Magnesium-doped crystals and their calculated distance to the site's neighbours and gap between filled and empty levels

The entries in the table are the distance to the site's neighbours and gap between filled and empty levels of 12 magnesium-doped crystals, computed with HSE06 in the unnamed plane-wave code.

| crystal | crystal structure | defect | mean distance to neighbours (Å) | gap between filled and empty levels (eV) |
|---|---|---|---|---|
| Ba2CuO2F | R-3m | Mg-doped, cell of 42 atoms | 1.87 | 0.7 |
| ZrO2 | P2_1/c | Mg-doped, cell of 24 atoms | 2.17 | 1.9 |
| BaSi2 | Pnma | Mg-doped, cell of 24 atoms | 2.68 | 0.8 |
| SrTiO3 | I4/mcm | Mg-doped, cell of 40 atoms | 2.70 | 3.6 |
| SiO2 | P3_221 | Mg-doped, cell of 27 atoms | 1.91 | 2.1 |
| GaInTe2 | I4/mcm | Mg-doped, cell of 32 atoms | 2.79 | 0.0 |
| PbS | rock salt | Mg-doped, cell of 32 atoms | 2.77 | 0.8 |
| CaWO4 | I4_1/a | Mg-doped, cell of 24 atoms | 2.36 | 5.5 |
| CdSe | zinc blende | Mg-doped, cell of 32 atoms | 2.59 | 1.6 |
| PbSe | rock salt | Mg-doped, cell of 32 atoms | 2.89 | 0.8 |
| Cu2ZnSnSe4 | I-4 | Mg-doped, cell of 40 atoms | 2.56 | 0.0 |
| LiO | P6_3/mmc | Mg-doped, cell of 32 atoms | 1.99 | 0.3 |

The distance to the site's neighbours ranges from 1.87 Å for Mg-doped Ba2CuO2F to 2.89 Å for Mg-doped PbSe. The gap between filled and empty levels does not follow the distance to the site's neighbours in any recognisable way here.